The table lists the work function and mean nearest-neighbour distance of 8 films that contain germanium. All values come from calculations with PBE in GPAW 26.7.0.

| crystal | crystal structure | film | work function (eV) | mean nearest-neighbour distance (Å) |
|---|---|---|---|---|
| LuYAlGe2Sn(100) | – | 10 Å, Lu at the surface | 3.56 | 2.79 |
| SrAlGe(11-20) | P-6m2 | 6.5 Å | 3.56 | 2.77 |
| ZrTiSi2Ge2(110) | F222 | 4.4 Å | 3.63 | 2.55 |
| ZrNiGe2(100) | Pmn2_1 | 5.9 Å | 4.15 | 2.53 |
| WMoSi3Ge(110) | P4mm | 9.2 Å | 4.30 | 2.54 |
| TaWSi2Ge2(100) | C2/m | 8.2 Å | 4.32 | 2.61 |
| NiPdSiGe(110) | Pmm2 | 4.7 Å | 4.66 | 2.37 |
| Ni2SiGe(010) | Pmn2_1 | 5.3 Å | 4.68 | 2.35 |

No crystal here exceeds LuYAlGe2Sn(100) in mean nearest-neighbour distance (2.79 Å), and none falls below Ni2SiGe(010) (2.35 Å). Crystals with a larger work function tend to have a smaller mean nearest-neighbour distance, though not in every case. TaWSi2Ge2(100) runs against this trend. Its work function is larger than that of ZrNiGe2(100) (4.32 eV against 4.15 eV), yet its mean nearest-neighbour distance is larger (2.61 Å against 2.53 Å).